### Films with (0001) faces, computed density of states near the Fermi level, surface energy and work function

Listed here are 10 films with (0001) faces together with their density of states near the Fermi level, surface energy and work function, each calculated with PBE in VASP 6.6.1.

\begin{tabular}{lrrrrr}
\hline
crystal & crystal structure & film & DOS within 0.2 eV of the Fermi level (states/eV per atom) & surface energy (J/m²) & work function (eV) \\
\hline
K(0001) & hcp & 15.6 Å & 0.84 & 0.1 & 2.398 \\
Mg3Au(0001) & P-3c1 & 12.9 Å & 0.33 & 0.8 & 3.321 \\
Zr(0001) & P6/mmm & 14.7 Å & 1.14 & 2.0 & 3.383 \\
Tl(0001) & hcp & 13.9 Å & 0.53 & 0.3 & 3.485 \\
In(0001) & R-3m & 14.2 Å & 0.50 & 0.3 & 3.856 \\
WPb2(0001) & P6\_222 & 10.2 Å & 0.91 & 0.4 & 4.134 \\
Ti(0001) & hcp & 9.3 Å & 1.74 & 2.0 & 4.436 \\
Ti3Se4(0001) & P6\_3/m & 7.1 Å & 0.91 & 0.7 & 4.615 \\
Co(0001) & P6\_3/mmc & 6.1 Å & 1.21 & 2.1 & 4.941 \\
Rh(0001) & hcp & 6.6 Å & 2.19 & 2.0 & 5.266 \\
\hline
\end{tabular}

- Crystals with a larger work function tend to have a higher density of states near the Fermi level as well.
- In(0001) and K(0001) run against this tendency. In(0001) has the larger work function of the two (3.856 eV against 2.398 eV), yet its density of states near the Fermi level is lower (0.50 states/eV per atom against 0.84 states/eV per atom).
- Of the crystals in the table, Rh(0001) has the highest density of states near the Fermi level (2.19 states/eV per atom) and Mg3Au(0001) the lowest (0.33 states/eV per atom).
- For Mg3Au(0001) and Zr(0001) the work function is 3.321 eV and 3.383 eV, nearly equal, whereas the density of states near the Fermi level is clearly different, 0.33 states/eV per atom and 1.14 states/eV per atom.